**Calculated formation energy, density and mean nearest-neighbour distance for crystals of three elements**

The following formation energy, density and mean nearest-neighbour distance of 9 crystals of three elements were calculated with the unnamed plane-wave code at the PBEsol level. The mean atomic mass needs no calculation of the crystal and is derived from the formula alone.

| crystal | mean atomic mass (u) | formation energy (eV/atom) | density (g/cm³) | mean nearest-neighbour distance (Å) |
|---|---|---|---|---|
| ZrTiSi4 (Amm2) | 41.91 | −0.71 | 4.601 | 2.5268 |
| SrZr3O6 (P4/mmm) | 45.73 | −2.75 | 5.544 | 2.1997 |
| Cr3CoAs4 (P2/m) | 64.33 | −0.15 | 7.232 | 2.4274 |
| ZrTa3Si8 (Cm) | 71.56 | −0.45 | 7.888 | 2.5217 |
| CuAg2Sn3 (R-3c) | 105.90 | 0.00 | 8.322 | 2.7048 |
| Pd2SiGe (Pmn2_1) | 78.39 | −0.57 | 8.580 | 2.4583 |
| Nb3AlRu8 (R3m) | 92.86 | 0.01 | 10.246 | 2.6407 |
| ScHf3N4 (Pm-3m) | 79.56 | −1.98 | 11.691 | 2.2440 |
| HoIr2Sn2 (I4/mmm) | 157.36 | −0.40 | 12.493 | 2.7386 |

The formation energy tends to follow the mean nearest-neighbour distance: a larger mean nearest-neighbour distance usually comes with a higher formation energy. ZrTiSi4 and Cr3CoAs4 go against this tendency: ZrTiSi4 has the larger mean nearest-neighbour distance (2.5268 Å against 2.4274 Å), yet its formation energy is lower (−0.71 eV/atom against −0.15 eV/atom). Another counterexample comes from HoIr2Sn2, whose mean nearest-neighbour distance (2.7386 Å) is larger than that of Nb3AlRu8 (2.6407 Å). Its formation energy, however, is lower, at −0.40 eV/atom versus 0.01 eV/atom for Nb3AlRu8. Among these crystals, the largest mean nearest-neighbour distance belongs to HoIr2Sn2 and the smallest mean nearest-neighbour distance to SrZr3O6.